For 9 films with (100) faces, the work function, mean nearest-neighbour distance, surface energy and density of states near the Fermi level given below were obtained from r2SCAN calculations performed with the unnamed plane-wave code.

```
crystal	crystal structure	film	work function (eV)	mean nearest-neighbour distance (Å)	surface energy (J/m²)	DOS within 0.2 eV of the Fermi level (states/eV per atom)
TiAl2(100)	Cmmm	5.9 Å	4.2	2.750	1.9	0.577
NiPdSiGe(100)	Pmn2_1	6.7 Å	4.6	2.313	1.4	0.398
Al5Cu3Ru2(100)	C2/m	18.2 Å	4.6	2.490	2.2	0.408
KNi2Se2(100)	I4/mmm	7.7 Å	3.9	2.505	0.4	0.944
Ti5WC6(100)	C2/m	12.8 Å	4.0	2.108	1.8	0.210
WSiGe(100)	I4mm	4.9 Å	4.9	2.503	2.3	0.426
Al6CuPt2(100)	I4/mmm	8.3 Å	4.5	2.480	1.5	0.421
YCu2(100)	Imma	4.2 Å	3.6	2.556	1.5	0.863
TaNb3V2C6(100)	C2/m	13.8 Å	4.1	2.105	3.1	0.434
```

For most of the crystals, a larger mean nearest-neighbour distance goes together with a higher density of states near the Fermi level. Not all crystals follow this pattern. The mean nearest-neighbour distance is larger for Al5Cu3Ru2(100) (2.490 Å) than for TaNb3V2C6(100) (2.105 Å), whereas the density of states near the Fermi level of Al5Cu3Ru2(100) (0.408 states/eV per atom) is lower than that of TaNb3V2C6(100) (0.434 states/eV per atom).

Among the crystals considered, TiAl2(100) has the largest mean nearest-neighbour distance (2.750 Å) and TaNb3V2C6(100) the smallest (2.105 Å). Comparable values of the mean nearest-neighbour distance (2.490 Å for Al5Cu3Ru2(100), 2.505 Å for KNi2Se2(100)) are accompanied by distinctly different values of the density of states near the Fermi level (0.408 states/eV per atom and 0.944 states/eV per atom).